## Effective electron mass, elastic constant C44 and band gap across crystals that contain gallium

The table below lists 11 crystals that contain gallium with their effective electron mass, elastic constant C44 and band gap, all calculated with r2SCAN+rVV10 in the unnamed code.

```
crystal,structure,electron mass (mₑ),C44 (GPa),band gap (eV)
AlGaCu2O4,P-3m1,0.57,35.76,1.7
AlGa2In2P5,I-4m2,0.38,56.48,1.6
YGa2N3,P-3m1,0.34,92.02,1.6
ScAlGa2O6,P-6m2,0.30,88.91,3.3
AlGaSbAs,R3m,0.23,33.86,0.8
GaInS2,P6_3mc,0.20,10.21,1.5
YGaInN3,P3m1,0.17,84.46,1.7
GaIn3Se3S,P3m1,0.13,9.56,0.9
Ga3InTeSe3,P3m1,0.13,9.06,0.8
GaInSe2,P6_3mc,0.12,9.00,0.9
Ga2In3P5,I-4m2,0.11,52.85,1.3
```

For the elastic constant C44, the two extremes are YGa2N3, at 92.02 GPa, and GaInSe2, at 9.00 GPa. Crystals with a higher elastic constant C44 mostly have a larger band gap as well, although this is a tendency rather than a strict rule. Compare AlGa2In2P5 with AlGaCu2O4. Although the elastic constant C44 of AlGa2In2P5 (56.48 GPa) is higher than that of AlGaCu2O4 (35.76 GPa), the band gap of AlGa2In2P5 (1.6 eV) is smaller than that of AlGaCu2O4 (1.7 eV). Averaged over the 3 crystals that contain selenium, the elastic constant C44 is 9.21 GPa, compared with 56.82 GPa for the remaining crystals.

Whether every one of these crystals can be made is not something these calculations can answer. Some exist only as calculated structures.